Calculated Poisson's ratio, density and transverse speed of sound for crystals that contain nickel

This entry gives Poisson's ratio, density and transverse speed of sound for 15 crystals that contain nickel. The values come from SevenNet-l3i5 calculations in SevenNet.

```json
[
  {"crystal": "FeCo2Ni", "structure": "P-6m2", "Poisson's ratio": 0.39, "density (g/cm³)": 9.0, "transverse speed of sound (km/s)": 3.43},
  {"crystal": "ZrTiNi2O6", "structure": "R3", "Poisson's ratio": 0.33, "density (g/cm³)": 5.3, "transverse speed of sound (km/s)": 3.38},
  {"crystal": "Fe3CoNi8", "structure": "Pmmm", "Poisson's ratio": 0.31, "density (g/cm³)": 8.7, "transverse speed of sound (km/s)": 3.10},
  {"crystal": "TiNi3", "structure": "Cu3Au type", "Poisson's ratio": 0.35, "density (g/cm³)": 7.9, "transverse speed of sound (km/s)": 3.05},
  {"crystal": "TiNiSi4", "structure": "R-3m", "Poisson's ratio": 0.36, "density (g/cm³)": 4.0, "transverse speed of sound (km/s)": 2.95},
  {"crystal": "Ni3RuSi4", "structure": "Pm", "Poisson's ratio": 0.36, "density (g/cm³)": 6.4, "transverse speed of sound (km/s)": 2.93},
  {"crystal": "Al5NiCu", "structure": "Cm", "Poisson's ratio": 0.35, "density (g/cm³)": 4.2, "transverse speed of sound (km/s)": 2.89},
  {"crystal": "MnFe2Ni5Pd4", "structure": "Pmm2", "Poisson's ratio": 0.33, "density (g/cm³)": 9.7, "transverse speed of sound (km/s)": 2.73},
  {"crystal": "Fe3NiO4", "structure": "Pm-3m", "Poisson's ratio": 0.37, "density (g/cm³)": 5.8, "transverse speed of sound (km/s)": 2.55},
  {"crystal": "Co6NiPt", "structure": "P-6m2", "Poisson's ratio": 0.33, "density (g/cm³)": 11.0, "transverse speed of sound (km/s)": 2.53},
  {"crystal": "HfCoNiSi2", "structure": "I-4m2", "Poisson's ratio": 0.38, "density (g/cm³)": 8.7, "transverse speed of sound (km/s)": 2.46},
  {"crystal": "Al5Ni2Cu2Pt", "structure": "P3m1", "Poisson's ratio": 0.37, "density (g/cm³)": 6.6, "transverse speed of sound (km/s)": 2.36},
  {"crystal": "HfNiRuSi2", "structure": "Cccm", "Poisson's ratio": 0.39, "density (g/cm³)": 8.9, "transverse speed of sound (km/s)": 2.22},
  {"crystal": "Y4Ni3PtSb4", "structure": "P-43m", "Poisson's ratio": 0.34, "density (g/cm³)": 7.6, "transverse speed of sound (km/s)": 2.13},
  {"crystal": "Y4NiPt3Sb4", "structure": "P-43m", "Poisson's ratio": 0.33, "density (g/cm³)": 8.7, "transverse speed of sound (km/s)": 2.05}
]
```

Density says little about transverse speed of sound in this set. No clear pattern shows. The highest density is that of Co6NiPt, at 11.0 g/cm³. The lowest density is that of TiNiSi4, at 4.0 g/cm³.